This table covers distance to the site's neighbours, change in volume per atom and substitution energy for 6 gold-doped crystals. The numbers come from calculations. They were run in the unnamed code with PBEsol.

| crystal | crystal structure | defect | mean distance to neighbours (Å) | change in volume (%) | substitution energy (eV) |
|---|---|---|---|---|---|
| Y2O3 | Ia-3 | Au-doped, cell of 40 atoms | 2.2594 | -0.4 | 10.5 |
| FeCo | CsCl type | Au-doped, cell of 32 atoms | 2.5473 | 1.7 | 0.7 |
| InSb | zinc blende | Au-doped, cell of 32 atoms | 2.6565 | -1.4 | 1.0 |
| IrRu | Cm | Au-doped, cell of 30 atoms | 2.7423 | 0.9 | 1.5 |
| AlInIr6 | P4/mmm | Au-doped, cell of 32 atoms | 2.8154 | 0.6 | 0.0 |
| In3Ni2 | P-3m1 | Au-doped, cell of 30 atoms | 2.8368 | 2.1 | 0.2 |

The distance to the site's neighbours and the substitution energy tend to move in opposite directions. A larger distance to the site's neighbours usually comes with a lower substitution energy. An exception is Au-doped IrRu compared with Au-doped FeCo. Its distance to the site's neighbours is larger: 2.7423 Å versus 2.5473 Å. Its substitution energy is higher: 1.5 eV versus 0.7 eV.

The top value of the distance to the site's neighbours belongs to Au-doped In3Ni2: 2.8368 Å. The bottom value belongs to Au-doped Y2O3: 2.2594 Å. Split the table into two groups. The 3 crystals that contain indium have a mean distance to the site's neighbours of 2.7696 Å. The rest average 2.5163 Å. The defect energies are for neutral defects. The reference for exchanged atoms is the pure elements.